Minimum direct gaps for a set of crystals of space group P2/m

We report the minimum direct gaps of 14 crystals of space group P2/m, calculated at the HSE06@PBE level with GPAW 26.7.0. The geometries used here come from earlier relaxations with PBE+D3(BJ). The mean atomic mass comes from the formula alone and needs no calculation.

| crystal | minimum direct gap (eV) | mean atomic mass (u) |
|---|---|---|
| Hf3PtS8 | 1.9 | 82.25 |
| HfSn3S8 | 1.7 | 65.92 |
| PtSnS4 | 1.7 | 73.67 |
| Ga4TeSe2S | 1.5 | 74.56 |
| TaPBr8 | 1.1 | 85.12 |
| MgZnH4O4 | 5.2 | 15.77 |
| Sb2TeSeS | 0.8 | 96.43 |
| Mo2Se3S | 1.6 | 76.81 |
| GeSnSe2S2 | 1.2 | 68.90 |
| W2Se3S | 1.6 | 106.11 |
| ZrHfS4 | 1.8 | 66.33 |
| WMoTeSe3 | 1.4 | 107.38 |
| CaZnCl4 | 5.2 | 41.21 |
| Mo2SeS3 | 1.7 | 61.18 |

- The 10 crystals that contain sulfur have a mean minimum direct gap of 1.6 eV, compared with 3.2 eV for the rest.
- Crystals with a larger minimum direct gap tend to have a lower mean atomic mass.
- The trend does not hold for Hf3PtS8 and GeSnSe2S2. Although Hf3PtS8 has the larger minimum direct gap (1.9 eV versus 1.2 eV), its mean atomic mass of 82.25 u is higher than the 68.90 u of GeSnSe2S2.
- Another counterexample comes from W2Se3S and TaPBr8. Although W2Se3S shows the larger minimum direct gap of the two, at 1.6 eV against 1.1 eV, its mean atomic mass is higher, with 106.11 u for W2Se3S and 85.12 u for TaPBr8.